For 7 crystals of space group R-3m, density and volume per atom were calculated with optB88-vdW using VASP 6.6.1 and are tabulated below. Mean atomic masses follow from the formulas, not from the calculations.

| crystal | density (g/cm³) | mean atomic mass (u) | volume per atom (Å³) |
|---|---|---|---|
| Sb2Te3 | 6.204 | 125.26 | 33.5 |
| Ge2Sn3 | 5.292 | 100.28 | 31.5 |
| Li3In2 | 4.357 | 50.09 | 19.1 |
| Au5Pt3 | 19.105 | 196.26 | 17.1 |
| Ag5Pt3 | 14.006 | 140.57 | 16.7 |
| Cu5Pt3 | 13.758 | 112.87 | 13.6 |
| C | 2.221 | 12.01 | 9.0 |

Mean atomic mass and density tend to rise together. The trend does not hold for Sb2Te3 and Cu5Pt3. Sb2Te3 has the higher mean atomic mass, 125.26 u against 112.87 u, but its density is lower, 6.204 g/cm³ against 13.758 g/cm³. Sb2Te3 has heavier atoms yet is less dense than Cu5Pt3, because they take up more room: 33.5 Å³ per atom against 13.6 Å³. At 19.105 g/cm³, the density of Au5Pt3 is the highest density in the table. At 2.221 g/cm³, that of C is the lowest density.